### The density of states near the Fermi level, maximum shift of a host atom and defect formation energy of point defects in crystals that contain tellurium

Below are 15 point defects in crystals that contain tellurium with their density of states near the Fermi level, maximum shift of a host atom and defect formation energy, each calculated with r2SCAN+D3(BJ) using the unnamed plane-wave code.

| crystal | crystal structure | defect | DOS within 0.4 eV of the Fermi level (states/eV per atom) | max. shift of a host atom (Å) | defect formation energy (eV) |
|---|---|---|---|---|---|
| ZrHfTe2S2 | P3m1 | Hf-on-Zr antisite, cell of 24 atoms | 0.12 | 0.04 | 0.1 |
| TiMoTe2Se2 | P3m1 | Se-on-Te antisite (next to 3 Mo), cell of 24 atoms | 0.30 | 0.04 | -0.6 |
| Zr3TiTe7Se | P3m1 | Se-on-Te antisite (site 7 of 7), cell of 36 atoms | 0.38 | 0.12 | -0.4 |
| ReMo3TeS7 | P3m1 | S vacancy (site 5 of 7), cell of 35 atoms | 0.24 | 0.12 | 3.3 |
| Hf2TeSeS2 | P3m1 | Li interstitial, cell of 25 atoms | 0.28 | 0.20 | -1.4 |
| CuTe | Pmmn | Cu vacancy, cell of 31 atoms | 0.41 | 0.20 | 0.2 |
| MoTe2 | P2_1/m | He interstitial, cell of 25 atoms | 0.30 | 0.24 | 0.7 |
| Hf5Te3Se7 | P3m1 | Te vacancy (site 1 of 3), cell of 44 atoms | 0.29 | 0.29 | 3.1 |
| HfPtTe2Se2 | P3m1 | Te interstitial, cell of 25 atoms | 0.31 | 0.34 | 2.8 |
| Zr3PtTe4S4 | Pm | Pt-on-Zr antisite (site 1 of 3), cell of 24 atoms | 0.17 | 0.39 | 3.7 |
| PtTeS | P-3m1 | S-on-Pt antisite (next to 6 S), cell of 24 atoms | 0.32 | 0.47 | 2.0 |
| Hf2Te3S | C2/m | S vacancy, cell of 35 atoms | 0.30 | 0.48 | 4.2 |
| PtTe2 | CdI2 type | H interstitial, cell of 28 atoms | 0.35 | 0.48 | 0.9 |
| Sb8Te3 | R-3m | N interstitial, cell of 34 atoms | 0.21 | 0.72 | 2.4 |
| BiSb3Te6 | Cm | Sb vacancy (site 3 of 3), cell of 29 atoms | 0.20 | 0.76 | 1.2 |

In this table, the Cu vacancy in CuTe has the highest density of states near the Fermi level, at 0.41 states/eV per atom, and the Hf-on-Zr antisite in ZrHfTe2S2 the lowest, at 0.12 states/eV per atom. Sorting the crystals by defect formation energy does not put them in any recognizable order of density of states near the Fermi level.

For the defect energies, the defects are neutral and atoms are exchanged with the pure elements.